Below are the calculated defect formation energy and density of states near the Fermi level of 12 point defects in crystals that contain carbon. All values were obtained with PBE in VASP 6.6.1.

| crystal | crystal structure | defect | defect formation energy (eV) | DOS within 0.4 eV of the Fermi level (states/eV per atom) |
|---|---|---|---|---|
| HfTa3C4 | R-3m | Hf-on-Ta antisite, +3% biaxial strain in the (111) plane, cell of 32 atoms | −1.05 | 0.31 |
| HfTiCN | R3m | Hf-on-Ti antisite, cell of 28 atoms | −0.18 | 0.29 |
| Zr2Hf2CN3 | R-3m | Hf-on-Zr antisite, cell of 32 atoms | −0.08 | 0.29 |
| NbVC2 | R-3m | V-on-Nb antisite, cell of 28 atoms | 0.32 | 0.49 |
| HgSiSeC | – | Si-on-Se antisite, sheet, cell of 36 atoms | 0.56 | 0.29 |
| Si3Ge2C | Imm2 | C vacancy, cell of 29 atoms | 0.78 | 0.17 |
| Ti2C | Fd-3m | C vacancy, cell of 23 atoms | 3.02 | 0.75 |
| Nb2InC | P6_3/mmc | C-on-In antisite, cell of 32 atoms | 3.07 | 0.47 |
| Ti4AlCdC2 | P-6m2 | C-on-Al antisite, cell of 32 atoms | 3.36 | 0.59 |
| ScTaC2 | R-3m | C interstitial, cell of 29 atoms | 3.48 | 0.20 |
| Zr8CN7 | C2/m | C interstitial, cell of 33 atoms | 4.42 | 0.31 |
| HfC | I4/mmm | Hf vacancy, −0.8% biaxial strain in the (001) plane, cell of 31 atoms | 6.96 | 0.25 |

At 0.75 states/eV per atom, the density of states near the Fermi level of the C vacancy in Ti2C is the highest in the set. That of the C vacancy in Si3Ge2C, 0.17 states/eV per atom, is the lowest. No consistent relation between the density of states near the Fermi level and the defect formation energy is apparent here. Averaged over the 3 crystals that contain titanium, the density of states near the Fermi level is 0.54 states/eV per atom, against 0.31 states/eV per atom for the rest. Neutral defects are assumed throughout. The reference for exchanged atoms is the pure elements.